# Crystals that contain fluorine: calculated elastic constant C11 and bulk modulus

Using SevenNet with SevenNet-0, I calculated the elastic constant C11 and bulk modulus of 10 crystals that contain fluorine, as listed below.

| crystal | C11 (GPa) | bulk modulus (GPa) |
|---|---|---|
| K2SiF6 (Fm-3m) | 33.7 | 21 |
| LiTl2FeF6 (P-3m1) | 39.3 | 27 |
| Li4NiF7 (F-43m) | 52.7 | 45 |
| Sr2SbF (P4/mmm) | 58.0 | 35 |
| CsTlF3 (cubic perovskite) | 68.0 | 39 |
| Na2LiAlF6 (Fm-3m) | 88.8 | 54 |
| Li2SnF6 (P-31m) | 94.7 | 56 |
| ZrPbS2F2 (P4mm) | 103.9 | 25 |
| LiCdF3 (cubic perovskite) | 111.5 | 58 |
| MgZnNF (P-6m2) | 180.7 | 114 |

The bulk modulus ranged from 21 GPa for K2SiF6 up to 114 GPa for MgZnNF. There was a general tendency for a higher bulk modulus to go with a higher elastic constant C11. Li4NiF7 and ZrPbS2F2 did not fit this. The bulk modulus of Li4NiF7 was higher (45 GPa against 25 GPa), but its elastic constant C11 was lower, 52.7 GPa against 103.9 GPa.